## Calculated band gap, effective hole mass and effective electron mass for crystals of space group P3m1

For 10 crystals of space group P3m1, the band gap, effective hole mass and effective electron mass given here come from PBE calculations run in Quantum ESPRESSO. The geometries were relaxed with PBEsol prior to these calculations. The formula alone fixes the mean atomic mass, so this column is not a computed result.

| crystal | band gap (eV) | mean atomic mass (u) | hole mass (mₑ) | electron mass (mₑ) |
|---|---|---|---|---|
| LaScO3 | 3.595 | 46 | 2.056 | 1.060 |
| RbLiS2 | 1.445 | 39 | 1.456 | 0.717 |
| NaLiS2 | 1.193 | 24 | 1.346 | 0.513 |
| KLiS2 | 1.431 | 28 | 1.184 | 0.626 |
| ScGaO3 | 2.814 | 33 | 1.104 | 0.391 |
| LuScO3 | 3.761 | 54 | 0.810 | 1.029 |
| Mg4TeSe3 | 1.717 | 58 | 0.512 | 0.196 |
| Mg2Cd4SeS5 | 1.036 | 61 | 0.400 | 0.158 |
| Cd2SeS | 0.746 | 84 | 0.290 | 0.093 |
| Al2InAs3 | 0.840 | 66 | 0.165 | 0.069 |

The effective electron mass ranges from 0.069 mₑ for Al2InAs3 to 1.060 mₑ for LaScO3. Crystals with a larger effective hole mass mostly have a larger effective electron mass as well, though not without exception. NaLiS2 and LuScO3 go against this tendency: NaLiS2 has the larger effective hole mass (1.346 mₑ against 0.810 mₑ), yet its effective electron mass is smaller (0.513 mₑ against 1.029 mₑ). For the 3 crystals that contain oxygen, the mean effective electron mass comes to 0.827 mₑ, while the other crystals give 0.339 mₑ. In NaLiS2 0.513 mₑ, KLiS2 0.626 mₑ, RbLiS2 0.717 mₑ, one element moves down its group and the effective electron mass rises throughout.